Table of maximum atomic spin moment and gap between filled and empty levels for point defects in crystals that contain arsenic

The table lists the maximum atomic spin moment and gap between filled and empty levels of 17 point defects in crystals that contain arsenic, calculated with HSE06@PBE in GPAW 26.7.0. Structural relaxation had been done separately, with PBE.

| crystal | crystal structure | defect | max. spin moment of an atom (μB) | gap between filled and empty levels (eV) |
|---|---|---|---|---|
| LiAsF6 | R-3 | Ru-doped, cell of 32 atoms | 2.10 | 3.8 |
| BAsO4 | I-4 | B vacancy, cell of 29 atoms | 0.28 | 3.2 |
| AsPO4 | – | F-doped, sheet, cell of 24 atoms | 0.35 | 2.6 |
| Cs3As5O9 | P31m | As vacancy (site 2 of 2), cell of 33 atoms | 0.34 | 2.1 |
| Cd2As2O7 | C2/m | N-doped, cell of 33 atoms | 0.26 | 2.1 |
| KAs4ClO6 | P6/mmm | Ge-doped, cell of 36 atoms | 0.20 | 1.6 |
| Mg2As2O7 | C2/m | 7.14% P | 0.32 | 1.2 |
| Li2BiAsO6 | R3 | Bi interstitial, cell of 41 atoms | 0.15 | 1.1 |
| Tl2SnAs2S6 | P-3 | S-on-Tl antisite, cell of 33 atoms | 0.24 | 1.0 |
| GeAsSe | – | Ge-on-As antisite, sheet, cell of 24 atoms | 0.14 | 1.0 |
| K4ZnAs2 | R-3m | As-on-Zn antisite, cell of 28 atoms | 0.13 | 1.0 |
| MgAs2H4O8 | P-1 | Si-doped, cell of 30 atoms | 0.19 | 0.9 |
| GaInAsP | Cm | P interstitial, cell of 37 atoms | 0.13 | 0.7 |
| Al5AsP4 | I-4 | Al-on-As antisite, cell of 40 atoms | 0.19 | 0.7 |
| Al4SbAs2P | Pm | As interstitial, cell of 33 atoms | 0.18 | 0.6 |
| Ba2As2Se5 | P2_1 | As vacancy (site 4 of 4), cell of 35 atoms | 0.13 | 0.6 |
| Al3Ga2As3P2 | Cm | As vacancy (site 2 of 3), cell of 29 atoms | 0.16 | 0.5 |

On the whole, the gap between filled and empty levels rose with the maximum atomic spin moment, though not in every case. The As interstitial in Al4SbAs2P and the As-on-Zn antisite in K4ZnAs2 went against this. The As interstitial in Al4SbAs2P had the larger maximum atomic spin moment, 0.18 μB against 0.13 μB, but its gap between filled and empty levels, 0.6 eV, was smaller than the 1.0 eV of the As-on-Zn antisite in K4ZnAs2.